For this exercise, the longitudinal speed of sound, estimated Vickers hardness and mean nearest-neighbour distance of 19 crystals that contain tin were calculated with PET-MAD-S 1.6, using UPET, and collected in the table below. We obtained the mean atomic mass from the formula of each crystal, not from the calculations.

| crystal | structure | longitudinal speed of sound (km/s) | mean atomic mass (u) | estimated Vickers hardness (GPa) | mean nearest-neighbour distance (Å) |
|---|---|---|---|---|---|
| Si7SnC8 | Pm | 10.357 | 26 | 24.16 | 1.8960 |
| Si5GeSnC5 | Pm | 8.840 | 33 | 18.86 | 1.9553 |
| Si21Ge2Sn | Cmm2 | 7.054 | 36 | 6.33 | 2.3612 |
| Ge5SnN8 | Pm | 6.772 | 42 | 10.31 | 1.8471 |
| Si9Ge2Sn | Fmm2 | 6.341 | 43 | 5.94 | 2.3819 |
| Si5Sn | P2_1/m | 6.569 | 43 | 6.98 | 2.3859 |
| SiSn2N4 | P2_1/m | 6.465 | 46 | 7.14 | 1.8609 |
| Ge3Sn3N8 | C2 | 6.123 | 49 | 10.46 | 1.8855 |
| Si7GeSn2 | Imm2 | 5.970 | 51 | 6.43 | 2.4278 |
| Si3Sn | C2/m | 6.000 | 51 | 6.51 | 2.4062 |
| Si5Ge5SnC | Pm | 5.766 | 53 | 7.15 | 2.2612 |
| Si7Ge3Sn2 | Cm | 5.710 | 54 | 6.48 | 2.4229 |
| Si2GeSn | P31m | 5.341 | 62 | 6.03 | 2.4316 |
| Si2Ge3Sn | C222_1 | 5.111 | 65 | 6.01 | 2.4460 |
| Si2Ge3Sn | Cmc2_1 | 5.219 | 65 | 6.58 | 2.4403 |
| SiGe3Sn2 | Cm | 4.364 | 81 | 4.62 | 2.4961 |
| SiGe6Sn5 | P31m | 4.246 | 88 | 4.77 | 2.5496 |
| GeSn | Pmma | 3.879 | 96 | 3.80 | 2.6050 |
| GeSn14C | F-43m | 3.504 | 109 | 2.96 | 2.6035 |

- In this set, the estimated Vickers hardness ranged from 2.96 GPa for GeSn14C to 24.16 GPa for Si7SnC8.
- Crystals with a larger mean nearest-neighbour distance mostly had a lower estimated Vickers hardness, though the tendency was not strict.
- Comparing Si2Ge3Sn (Cmc2_1) with Si9Ge2Sn gave a counterexample. The mean nearest-neighbour distance of Si2Ge3Sn (Cmc2_1), 2.4403 Å, was larger than that of Si9Ge2Sn, 2.3819 Å, whereas its estimated Vickers hardness, 6.58 GPa, was higher than the 5.94 GPa found for Si9Ge2Sn.
- Averaged over the 4 crystals that contain carbon, the estimated Vickers hardness was 13.28 GPa. The remaining crystals averaged 6.56 GPa.
- With a mean nearest-neighbour distance of 1.8960 Å, Si7SnC8 was close to Ge3Sn3N8 at 1.8855 Å. Their estimated Vickers hardnesses, however, were clearly apart, at 24.16 GPa and 10.46 GPa.